We calculated the elastic constant C13, Poisson's ratio and elastic constant C12 of 19 crystals of space group I-4m2 with PET-OMat-S in UPET. The table gives the values.

```
crystal     C13 (GPa)  Poisson's ratio  C12 (GPa)
HfTiCoSi2       123.2             0.36     141.75
TiAgRu2         160.0             0.36     196.66
Cd3SeS2          43.6             0.35      28.72
Hg5Te2S3         36.7             0.35      23.20
MgHg4S5          43.9             0.35      28.03
NbAl2Ni          99.7             0.35     135.94
ErSbO4           98.5             0.34      53.39
MgCdNi4O8       109.4             0.33      50.77
Ga2InBi3         26.9             0.30      16.21
Al2CuAsSe2       50.6             0.29      29.57
Al2CuAsTe2       43.3             0.29      25.84
Al3PN2          115.4             0.27      65.68
Ge5Sn2Pb3        30.9             0.27      16.63
Be4CdSe3S2       51.7             0.26      26.11
Al3AsP2          56.8             0.26      30.47
YCoIrSi2         99.0             0.25     108.34
LaMnCrGe2        55.3             0.22      41.67
AlB2AsP2         74.1             0.22      36.82
SiGe9            36.8             0.20      14.21
```

On the whole, the elastic constant C12 was higher where the elastic constant C13 was higher, although the tendency was not strict. MgCdNi4O8 did not follow this tendency. Its elastic constant C13 was higher than that of YCoIrSi2 (109.4 GPa against 99.0 GPa), yet its elastic constant C12 was lower, at 50.77 GPa against 108.34 GPa. In this set, the elastic constant C13 was highest for TiAgRu2, with 160.0 GPa, and lowest for Ga2InBi3, with 26.9 GPa.